### Summary of mean nearest-neighbour distance, electron affinity and band gap for films with (110) faces

The table below gives the calculated mean nearest-neighbour distance, electron affinity and band gap of 11 films with (110) faces, obtained with r2SCAN in GPAW 26.7.0.

| crystal | crystal structure | film | mean nearest-neighbour distance (Å) | electron affinity (eV) | band gap (eV) |
|---|---|---|---|---|---|
| RbBr(110) | rock salt | 12.4 Å | 3.3987 | 1.25 | 4.42 |
| InAs(110) | zinc blende | 6.6 Å | 2.6298 | 4.41 | 0.72 |
| BeS(110) | zinc blende | 20.7 Å | 2.0898 | 3.38 | 3.35 |
| SrC2(110) | I4/mmm | 5.8 Å | 1.7628 | 2.49 | 2.35 |
| BSb(110) | zinc blende | 3.7 Å | 2.1821 | 4.07 | 0.97 |
| GaAs(110) | zinc blende | 4.0 Å | 2.3957 | 3.60 | 1.92 |
| InCuSe2(110) | I-42d | 8.2 Å | 2.4202 | 4.26 | 0.90 |
| HgSe(110) | zinc blende | 10.9 Å | 2.6365 | 4.92 | 0.59 |
| SrS(110) | rock salt | 8.5 Å | 2.8955 | 1.61 | 2.74 |
| YN(110) | rock salt | 6.9 Å | 2.2267 | 1.68 | 1.23 |
| SrCaTe2(110) | P4/mmm | 16.2 Å | 3.2280 | 2.56 | 2.19 |

At the top end, RbBr(110) reaches a band gap of 4.42 eV, and at the bottom end HgSe(110) has 0.59 eV. In most cases a crystal with a larger electron affinity has a smaller band gap. Compare BeS(110) and YN(110): 3.38 eV against 1.68 eV for the electron affinity, but 3.35 eV against 1.23 eV for the band gap, so the band gap of BeS(110) is larger despite its larger electron affinity.